The table below lists the density and volume per atom of 9 crystals that contain bismuth, as I calculated them with rev-vdW-DF2 in Quantum ESPRESSO. No calculation was needed for the mean atomic mass, since the formula fixes it.

| crystal | density (g/cm³) | volume per atom (Å³) | mean atomic mass (u) |
|---|---|---|---|
| InBiS2 (P3m1) | 4.4 | 36.768 | 97.0 |
| Cd3Bi2S2Cl8 (C2/m) | 4.6 | 26.392 | 73.5 |
| SrBiS2F (P4/nmm) | 5.5 | 22.861 | 75.9 |
| GeBi2Sb2Se7 (P3m1) | 6.6 | 27.141 | 107.2 |
| GaGe3BiTe6 (R3m) | 6.6 | 28.747 | 114.7 |
| CuBiH4 (Cmmm) | 6.8 | 11.260 | 46.1 |
| Bi2Te2O (C2/m) | 8.2 | 27.873 | 137.8 |
| BiTe (rock salt) | 8.3 | 33.721 | 168.3 |
| RuBiO3 (P4mm) | 9.2 | 12.857 | 71.6 |

Of the crystals listed, InBiS2 has the largest volume per atom (36.768 Å³) and CuBiH4 the smallest volume per atom (11.260 Å³). As a rule, the mean atomic mass and the volume per atom rise together in this table, though not in every case. I note Bi2Te2O and InBiS2 as one departure from the rule. The mean atomic mass of Bi2Te2O (137.8 u) is higher than that of InBiS2 (97.0 u), and still its volume per atom, 27.873 Å³, is smaller than 36.768 Å³.